The table lists the minimum direct gap and ionisation energy of 11 films with (11-20) faces. All values were calculated with PBEsol+D3 in SIESTA. The structures come from an earlier relaxation with PBE.

```
crystal            crystal structure    film  minimum direct gap (eV)  ionisation energy (eV)
MgCd2SeS2(11-20)                P3m1   4.2 Å                    2.635                   6.130
MgZn3Se2S2(11-20)               P3m1   6.0 Å                    2.695                   5.896
Cd3Hg2SeS4(11-20)                R3m   4.2 Å                    1.941                   5.701
Zn3CdO4(11-20)                  P3m1   8.4 Å                    1.068                   5.663
ZnCdO2(11-20)                    R3m   6.9 Å                    1.030                   5.570
MgZnO2(11-20)                   P3m1   9.9 Å                    2.075                   5.550
AlGa2AsP2(11-20)                P3m1   5.9 Å                    0.541                   5.353
InN(11-20)                  wurtzite   9.0 Å                    0.436                   5.328
InAlN2(11-20)                   P3m1   8.3 Å                    0.979                   5.231
InCuO2(11-20)               P6_3/mmc   6.7 Å                    0.320                   4.788
GaAlSb2(11-20)                   R3m  11.0 Å                    0.650                   4.593
```

The minimum direct gap ranges from 0.320 eV for InCuO2(11-20) to 2.695 eV for MgZn3Se2S2(11-20). Crystals with a larger minimum direct gap tend to have a higher ionisation energy as well.

Compare MgZnO2(11-20) with Zn3CdO4(11-20). With 2.075 eV against 1.068 eV, MgZnO2(11-20) has the larger minimum direct gap. Its ionisation energy, however, is lower, at 5.550 eV against 5.663 eV. InAlN2(11-20) and AlGa2AsP2(11-20) also go against the tendency. InAlN2(11-20) has the larger minimum direct gap (0.979 eV against 0.541 eV), yet its ionisation energy is lower than that of AlGa2AsP2(11-20): 5.231 eV against 5.353 eV. Splitting the table helps here. The 3 crystals that contain magnesium have a mean minimum direct gap of 2.468 eV, the others one of 0.871 eV.